The following table gives elastic constant C11 and shear modulus for 9 crystals of space group P-3m1. The values were obtained with MACE-MPA-0, as implemented in MACE.

\begin{tabular}{lrr}
\hline
crystal & C11 (GPa) & shear modulus (GPa) \\
\hline
TiTaN2 & 564.95 & 147.1 \\
TaAlN2 & 533.98 & 151.1 \\
HfW2MoN4 & 533.14 & 163.2 \\
Nb6CN2 & 399.45 & 77.2 \\
ScAl2InO6 & 289.79 & 94.7 \\
HfMoP2 & 270.16 & 108.9 \\
SiGe & 142.02 & 44.8 \\
Au3PdSn4 & 97.64 & 18.4 \\
MnFeTe2 & 84.31 & 31.1 \\
\hline
\end{tabular}

The shear modulus and the elastic constant C11 tend to rise together: a higher shear modulus usually comes with a higher elastic constant C11. The tendency fails for HfW2MoN4 and TiTaN2. Although HfW2MoN4 has the higher shear modulus, 163.2 GPa against 147.1 GPa, its elastic constant C11 of 533.14 GPa is lower than the 564.95 GPa of TiTaN2. The comparison of HfMoP2 with Nb6CN2 likewise departs from the trend: with a higher shear modulus of 108.9 GPa against 77.2 GPa, HfMoP2 still has a lower elastic constant C11, 270.16 GPa compared with 399.45 GPa. A mean elastic constant C11 of 507.88 GPa is found for the 4 crystals that contain nitrogen, against 176.78 GPa for the remaining ones. Of the crystals listed, TiTaN2 has the highest elastic constant C11 (564.95 GPa) and MnFeTe2 the lowest (84.31 GPa).